Calculations with PBE in Quantum ESPRESSO 7.5 gave the surface energy, band gap and ionisation energy of 7 films that contain antimony, which are listed in the table.

\begin{tabular}{lrrrrr}
\hline
crystal & crystal structure & film & surface energy (J/m²) & band gap (eV) & ionisation energy (eV) \\
\hline
ZnSb(001) & Pbca & 12.3 Å & 0.26 & 0.3 & 4.494 \\
BaCd2Sb2(11-20) & P-3m1 & 7.3 Å & 0.40 & 0.5 & 3.770 \\
InSb(10-10) & wurtzite & 12.2 Å & 0.31 & 0.5 & 4.550 \\
Na3Sb(0001) & P6\_3/mmc & 9.5 Å & 0.26 & 0.6 & 2.872 \\
AlSb(110) & zinc blende & 15.4 Å & 0.55 & 0.6 & 4.815 \\
BiSb3Te4S2(010) & Cm & 8.3 Å & 0.19 & 1.1 & 5.052 \\
PbSbBrO2(100) & I4mm & 7.9 Å & 0.29 & 1.9 & 5.488 \\
\hline
\end{tabular}

The ionisation energy was highest for PbSbBrO2(100) and lowest for Na3Sb(0001), with values of 5.488 eV and 2.872 eV. Where the band gap was larger, the ionisation energy was mostly higher too. Na3Sb(0001) and ZnSb(001) did not fit this. The band gap of Na3Sb(0001) was larger (0.6 eV against 0.3 eV), but its ionisation energy, 2.872 eV, was lower than the 4.494 eV of ZnSb(001).